CHGNet 0.3.0 calculations performed in the chgnet package provide the volume per atom and transverse speed of sound of the 12 crystals of three elements collected here.

| crystal | structure | volume per atom (Å³) | transverse speed of sound (km/s) |
|---|---|---|---|
| BaCd2Sb2 | P-3m1 | 33.7 | 0.3 |
| Ga4Sb3As | P-43m | 28.3 | 1.1 |
| ZnCd3S4 | P-43m | 24.7 | 1.6 |
| MnNiSb | half-Heusler | 17.3 | 1.8 |
| AlIn3N4 | R3m | 14.7 | 1.9 |
| FeSbO3 | R3c | 12.9 | 2.0 |
| MnGaCo2 | Heusler | 11.7 | 2.3 |
| TaSbO4 | Cmmm | 13.9 | 2.4 |
| Mg2NbO3 | P-3m1 | 10.1 | 2.7 |
| RuWO5 | Amm2 | 13.5 | 2.8 |
| WSiO4 | P-42_1m | 10.1 | 3.2 |
| CdAl2O4 | spinel | 10.8 | 3.3 |

Among these crystals, CdAl2O4 has the highest transverse speed of sound (3.3 km/s) and BaCd2Sb2 the lowest transverse speed of sound (0.3 km/s). A larger volume per atom is, for most entries, accompanied by a lower transverse speed of sound.

The trend does not hold for TaSbO4 and FeSbO3. Although the volume per atom of TaSbO4, 13.9 Å³, is larger than that of FeSbO3, 12.9 Å³, the transverse speed of sound of TaSbO4 (2.4 km/s) is higher than that of FeSbO3 (2.0 km/s). The tendency is also not followed by RuWO5 relative to MnGaCo2. The volume per atom is larger for RuWO5 (13.5 Å³) than for MnGaCo2 (11.7 Å³), whereas the transverse speed of sound is higher for RuWO5 (2.8 km/s) than for MnGaCo2 (2.3 km/s). The mean transverse speed of sound is 2.7 km/s for the 6 crystals that contain oxygen and 1.5 km/s for all other crystals in the table.